Calculations with LDA in GPAW supplied the transverse speed of sound, Fermi velocity and longitudinal speed of sound shown for the 12 crystals that contain zinc in this table.

```
crystal	structure	transverse speed of sound (km/s)	mean Fermi velocity (×10⁵ m/s)	longitudinal speed of sound (km/s)
YZnPb	half-Heusler	1.5	5.660	3.25
ZnGaAu	half-Heusler	1.0	12.360	3.46
LuZnSn	half-Heusler	1.8	6.631	3.57
LuZn	CsCl type	2.0	3.680	3.67
ZnTe	rock salt	2.0	7.027	3.88
MgZnSn	half-Heusler	2.2	9.071	4.17
YZn	CsCl type	2.4	2.783	4.42
HfZnCu2	Heusler	2.1	6.217	4.49
Li2Zn	P6/mmm	2.6	8.199	4.62
LiZn	Fd-3m	2.7	10.311	4.70
ZrZnCu2	Heusler	2.4	5.656	5.09
ScZn	CsCl type	3.0	3.195	5.44
```

Of the crystals in the table, ZnGaAu has the highest Fermi velocity, at 12.360 ×10⁵ m/s, and YZn has the lowest, at 2.783 ×10⁵ m/s. Plotted against each other, the Fermi velocity and the transverse speed of sound of these crystals scatter without a clear trend. Although YZnPb and ZrZnCu2 are almost equal in Fermi velocity (5.660 ×10⁵ m/s and 5.656 ×10⁵ m/s), they differ markedly in transverse speed of sound (1.5 km/s and 2.4 km/s).